I calculated the density of states near the Fermi level, lattice parameter a and density of 8 crystals of space group R3m that contain silicon with vdW-DF-cx in SIESTA. The results are in the table. The mean atomic mass in the table is not a calculated result. It follows from the formula.

```
crystal     DOS within 0.2 eV of the Fermi level (states/eV per atom)  mean atomic mass (u)  a (Å)  density (g/cm³)
HfTiTa2Si4                                                      0.589                    88   3.65             8.44
In4SiPb                                                         0.414                   116   4.43             7.01
Ga4SiPb                                                         0.441                    86   3.94             6.55
HfTiNb2Si4                                                      0.641                    66   3.65             6.32
HfTiV2Si4                                                       0.773                    55   4.06             6.10
SiSn3Pb                                                         0.149                   118   4.54             5.83
Al4SiPb                                                         0.444                    57   4.31             4.49
Mg4SiPb                                                         0.335                    55   4.71             3.84
```

For the 5 crystals that contain lead, the lattice parameter a averages 4.39 Å. The remaining crystals average 3.79 Å. There is a tendency for the density of states near the Fermi level to be lower in crystals whose lattice parameter a is larger. Compare HfTiV2Si4 with HfTiTa2Si4: lattice parameter a 4.06 Å against 3.65 Å, density of states near the Fermi level 0.773 states/eV per atom against 0.589 states/eV per atom. The lattice parameter a of HfTiV2Si4 is larger, and still its density of states near the Fermi level is higher.